## Surface energy and mean nearest-neighbour distance of films with (110) faces

We calculated the surface energy and mean nearest-neighbour distance of 12 films with (110) faces with SevenNet-0 in SevenNet, and the results are listed below.

| crystal | crystal structure | film | surface energy (J/m²) | mean nearest-neighbour distance (Å) |
|---|---|---|---|---|
| AuSn4(110) | Ccce | 11.5 Å | 0.22 | 2.853 |
| Ta3WMo2(110) | P4/mmm | 9.0 Å | 2.69 | 2.716 |
| W(110) | bcc | 15.6 Å | 3.34 | 2.699 |
| Fe3Sn(110) | Fm-3m | 4.2 Å | 1.14 | 2.518 |
| Al2CoRu(110) | P4/mmm | 10.3 Å | 2.36 | 2.474 |
| Co(110) | fcc | 5.0 Å | 2.45 | 2.419 |
| CoNi2Cu(110) | Pmm2 | 4.0 Å | 1.65 | 2.378 |
| Li2ClF(110) | P4/mmm | 11.8 Å | -0.10 | 2.183 |
| HfO2(110) | rutile | 6.8 Å | 0.83 | 1.994 |
| CrMoB2(110) | I4_1md | 6.4 Å | 2.49 | 1.989 |
| CrB(110) | I4_1/amd | 6.1 Å | 2.92 | 1.945 |
| LuVO4(110) | I4_1/amd | 5.0 Å | 0.75 | 1.814 |

Looking down the mean nearest-neighbour distance column, the largest value belongs to AuSn4(110) (2.853 Å) and the smallest to LuVO4(110) (1.814 Å). Sorting by surface energy leaves the mean nearest-neighbour distance scattered without a clear pattern.